The table below lists the elastic constant C12, transverse speed of sound, mean nearest-neighbour distance and elastic constant C11 of 10 crystals that contain lanthanum, calculated with MACE-MPA-0 in MACE 0.3.16.

| crystal | structure | C12 (GPa) | transverse speed of sound (km/s) | mean nearest-neighbour distance (Å) | C11 (GPa) |
|---|---|---|---|---|---|
| La4MnFe3Si4 | P-4m2 | 32 | 2.11 | 2.57 | 130 |
| La2AsO2 | I4/mmm | 88 | 2.42 | 2.56 | 167 |
| La5AlO9 | R3 | 93 | 1.72 | 2.17 | 154 |
| LaYAl2O6 | P4/mmm | 127 | 4.58 | 2.04 | 334 |
| La2CdSiO6 | R-3 | 107 | 2.41 | 1.98 | 220 |
| La2Ga8Co | P4/mmm | 31 | 2.60 | 2.84 | 129 |
| La2InBiO6 | P-6m2 | 102 | 2.43 | 2.27 | 170 |
| LaInPt | P-62m | 52 | 1.83 | 2.97 | 127 |
| La2MgPb | P6_3/mmc | 31 | 1.35 | 3.04 | 51 |
| LaLuAl2O6 | P-3m1 | 114 | 3.12 | 1.95 | 182 |

With 3.04 Å, the mean nearest-neighbour distance of La2MgPb is the largest in the table. That of LaLuAl2O6, 1.95 Å, is the smallest. A crystal with a larger mean nearest-neighbour distance usually has a lower elastic constant C11, with some exceptions. LaYAl2O6 and LaLuAl2O6 run against this tendency. LaYAl2O6 has the larger mean nearest-neighbour distance of the two (2.04 Å and 1.95 Å), while its elastic constant C11 is higher (334 GPa and 182 GPa).